A look at substitution energy and maximum gap near the Fermi level in indium-doped crystals that contain oxygen

Calculations with r2SCAN, run in the unnamed code, supplied the substitution energy and maximum gap near the Fermi level of the 15 indium-doped crystals that contain oxygen collected in the table below.

| crystal | crystal structure | defect | substitution energy (eV) | max. gap near the Fermi level (eV) |
|---|---|---|---|---|
| NaTi2BiO6 | R3 | In-doped, cell of 40 atoms | 6.67 | 2.5 |
| MgSiO3 | Cmcm | In-doped, cell of 60 atoms | 6.62 | 5.4 |
| Si2N2O | Cmc2_1 | In-doped, cell of 40 atoms | 6.36 | 4.8 |
| Y2Si2O7 | C2/m | In-doped, cell of 44 atoms | 5.60 | 5.0 |
| MgZnSiO4 | Imma | In-doped, cell of 56 atoms | 4.50 | 3.3 |
| Th2SiGeO8 | I-4m2 | In-doped, cell of 48 atoms | 3.64 | 4.8 |
| Mg2GeO4 | spinel | In-doped, cell of 56 atoms | 3.28 | 3.9 |
| ZrGeO4 | P4/nbm | In-doped, cell of 24 atoms | 2.59 | 4.0 |
| Si3SnO8 | Immm | In-doped, cell of 48 atoms | 2.54 | 4.6 |
| ZnAlGaO4 | Imma | In-doped, cell of 28 atoms | 2.44 | 3.1 |
| Zn2SiSnO6 | R3 | In-doped, cell of 40 atoms | 1.84 | 2.8 |
| TiZnO3 | R3c | In-doped, cell of 40 atoms | 1.23 | 3.2 |
| TiNiO3 | R-3 | In-doped, cell of 40 atoms | 0.02 | 2.0 |
| Bi2SeO2 | I4/mmm | In-doped, cell of 25 atoms | -0.37 | 1.1 |
| BiVO4 | I4_1/a | In-doped, cell of 24 atoms | -0.46 | 2.2 |

Broadly speaking, a higher substitution energy goes hand in hand with a larger maximum gap near the Fermi level in this table. The trend does not always hold. In-doped NaTi2BiO6 has a higher substitution energy than In-doped Si3SnO8 (6.67 eV against 2.54 eV), yet its maximum gap near the Fermi level is smaller: 2.5 eV compared with 4.6 eV. The 3 crystals in the table that contain bismuth have a mean maximum gap near the Fermi level of 1.9 eV, compared with 3.9 eV for the rest.

Here the defects carry no charge, and their energies are calculated for exchange of atoms with the pure elements.